The following table gathers 10 crystals that contain aluminium, together with their mean nearest-neighbour distance and density as calculated at the RPBE level in GPAW. The mean atomic mass is included for comparison. It follows from the formula rather than from any calculation.

| crystal | structure | mean nearest-neighbour distance (Å) | mean atomic mass (u) | density (g/cm³) |
|---|---|---|---|---|
| Al4CoRu3 | Im-3m | 2.5943 | 58.76 | 7.26 |
| Al2SbAs | P3m1 | 2.5636 | 62.66 | 3.80 |
| NbAlRu2 | Heusler | 2.6904 | 80.51 | 8.92 |
| AlCo | CsCl type | 2.4929 | 42.96 | 5.98 |
| AlInP2 | P3m1 | 2.4499 | 50.94 | 3.52 |
| AlSbP2 | P-4m2 | 2.4962 | 52.67 | 3.37 |
| AlP | rock salt | 2.5518 | 28.98 | 2.90 |
| AlNi | CsCl type | 2.5257 | 42.84 | 5.74 |
| AlGa2Sb3 | I-4m2 | 2.7169 | 88.62 | 4.76 |
| Al2AsP | P-4m2 | 2.4364 | 39.96 | 2.93 |

As for the mean nearest-neighbour distance, the two ends of the range are marked by AlGa2Sb3 with 2.7169 Å and by Al2AsP with 2.4364 Å. On the whole, the mean atomic mass rises along with the mean nearest-neighbour distance: where the mean nearest-neighbour distance is larger, the mean atomic mass is usually higher too. Contrary to this tendency, AlP has a larger mean nearest-neighbour distance than AlInP2 (2.5518 Å against 2.4499 Å), while its mean atomic mass is lower (28.98 u against 50.94 u).